Crystals of space group Cc: mean nearest-neighbour distance, density and band gap

Using HSE06 in VASP, we calculated the mean nearest-neighbour distance, density and band gap of 10 crystals of space group Cc, and the results are listed below. For mean atomic mass, the formula is all that is needed, so this column is not a calculated property.

| crystal | mean nearest-neighbour distance (Å) | mean atomic mass (u) | density (g/cm³) | band gap (eV) |
|---|---|---|---|---|
| PNO | 1.563 | 20.33 | 2.6 | 6.7 |
| AsNO | 1.732 | 34.98 | 3.8 | 4.2 |
| Cu2SiS3 | 2.173 | 41.89 | 3.9 | 2.6 |
| SbNO | 1.925 | 50.59 | 4.0 | 2.7 |
| Li2SnTe3 | 2.732 | 85.90 | 4.4 | 1.8 |
| CdGeAsP | 2.420 | 72.73 | 5.1 | 1.1 |
| MgAg2SnTe3S | 2.604 | 96.70 | 5.2 | 0.9 |
| Ga2Te2Se | 2.476 | 94.72 | 5.2 | 2.1 |
| Ga2Te3 | 2.601 | 104.45 | 5.4 | 1.4 |
| Ag2HgSnTe3S | 2.622 | 118.74 | 6.3 | 0.3 |

The table spans mean nearest-neighbour distance values from 1.563 Å for PNO up to 2.732 Å for Li2SnTe3. Crystals with a larger mean nearest-neighbour distance tend to have a higher mean atomic mass as well, though there are exceptions. Exceptions exist. Take Li2SnTe3: its mean nearest-neighbour distance, 2.732 Å, is larger than that of Ga2Te3, 2.601 Å. Yet its mean atomic mass, 85.90 u, is lower than that of Ga2Te3, 104.45 u. In the series PNO 1.563 Å, AsNO 1.732 Å, SbNO 1.925 Å, only one element changes, moving down its group, and the mean nearest-neighbour distance rises at every step.